The degree of spin polarisation near the Fermi level and Fermi velocity given below for 7 crystals of three elements were obtained from PW91 calculations performed with SIESTA. Structural relaxation had been carried out with PBEsol before the present calculations.

| crystal | structure | degree of spin polarisation (%) | mean Fermi velocity (×10⁵ m/s) |
|---|---|---|---|
| CoCuAg2 | C2/m | 69.2 | 2.9 |
| Fe2CoRh | P4/mmm | 67.4 | 3.0 |
| CoNiPt2 | Pmmm | 55.6 | 3.3 |
| TaMnC2 | Amm2 | 36.6 | 3.5 |
| ZrCrN2 | P-3m1 | 44.3 | 3.6 |
| NbMnC2 | Amm2 | 30.3 | 3.7 |
| MnRh2Ge | Heusler | 13.2 | 4.0 |

The Fermi velocity and the degree of spin polarisation near the Fermi level are inversely correlated in this set: a higher Fermi velocity is mostly accompanied by a lower degree of spin polarisation near the Fermi level. ZrCrN2 and TaMnC2 depart from this trend: ZrCrN2 has the higher Fermi velocity (3.6 ×10⁵ m/s against 3.5 ×10⁵ m/s), yet its degree of spin polarisation near the Fermi level is higher (44.3 % against 36.6 %). The values of degree of spin polarisation near the Fermi level span the interval between 13.2 %, for MnRh2Ge, and 69.2 %, for CoCuAg2. Of the crystals listed, 3 contain cobalt. Their degree of spin polarisation near the Fermi level averages 64.1 %, whereas the remaining crystals average 31.1 %.